Values of net spin moments per atom in crystals of four elements

Calculations with PBEsol in SIESTA supplied the net spin moments per atom of the 9 crystals of four elements shown in the table. The geometries used here come from an earlier relaxation with PBE. The mean atomic mass is determined by the formula and is independent of the calculations.

| crystal | mean atomic mass (u) | net moment per atom (μB) |
|---|---|---|
| Li2V3MnO8 (P6_3mc) | 24.97 | 0.6 |
| ZnCoNiO4 (Imma) | 35.29 | 0.1 |
| Sr2MnSnO6 (P4/mmm) | 44.49 | 0.3 |
| VGaGeC (P3m1) | 51.33 | 0.2 |
| Ti4CoNiCu2 (P2_1/m) | 54.52 | 0.1 |
| La4CoPdO8 (C2/m) | 60.64 | 0.2 |
| MnGaCu2Se4 (I-4) | 70.95 | 0.5 |
| MgCoAgSb (Pmn2_1) | 78.22 | 0.0 |
| Fe3W2MoGe2 (Pmmm) | 97.05 | 0.8 |

In these crystals, the net spin moment per atom and the mean atomic mass do not appear to be related in any clear way. The 4 crystals that contain cobalt have a mean net spin moment per atom of 0.1 μB. For the others, the mean is 0.5 μB. The net spin moment per atom is largest for Fe3W2MoGe2, with 0.8 μB, and smallest for MgCoAgSb, with 0.0 μB.